**Computed values of elastic constant C11, formation energy and elastic constant C13 for crystals that contain zirconium**

For each of 15 crystals that contain zirconium, we calculated the elastic constant C11, formation energy and elastic constant C13 with MACE-MPA-0, using MACE, and the results are collected in the table below.

| crystal | C11 (GPa) | formation energy (eV/atom) | C13 (GPa) |
|---|---|---|---|
| La4ZrHf2O12 (R-3) | 287 | -3.65 | 90.1 |
| ZrHfTaO6 (P3m1) | 387 | -3.25 | 233.6 |
| Mg2ZrSiO6 (R3) | 318 | -2.98 | 58.1 |
| SrZrO2 (R3m) | 156 | -2.60 | 44.7 |
| ZrSiGeSnO8 (I-4) | 323 | -2.43 | 123.5 |
| YZrN2 (R-3m) | 377 | -1.77 | 116.5 |
| Zr3HfN4 (I4/mmm) | 493 | -1.76 | 139.5 |
| ZrHf3CN3 (I4mm) | 577 | -1.65 | 145.0 |
| ZrTi2MoN4 (P4/mmm) | 420 | -1.36 | 134.3 |
| ZrNiRuSi2 (I-4m2) | 273 | -0.79 | 164.1 |
| Zr2FePt3 (R-3m) | 344 | -0.74 | 124.0 |
| Zr2VN (P6_3/mmc) | 98 | -0.70 | 71.7 |
| CaZrNi6Si4 (P6/mmm) | 221 | -0.62 | 88.3 |
| ZrPt8 (I4/mmm) | 350 | -0.49 | 204.7 |
| Zr2Ti2SiGe (P4mm) | 145 | -0.48 | 72.0 |

If you sort the table by elastic constant C13, you will find that a higher elastic constant C13 generally means a higher elastic constant C11. Not every pair follows this pattern. Compare ZrNiRuSi2 and YZrN2: ZrNiRuSi2 has the higher elastic constant C13, 164.1 GPa to 116.5 GPa, and still its elastic constant C11, 273 GPa, is lower than the 377 GPa of YZrN2. At one end of the range is ZrHfTaO6, whose elastic constant C13 is highest in the table at 233.6 GPa, and at the other end is SrZrO2, whose elastic constant C13 is lowest, at 44.7 GPa.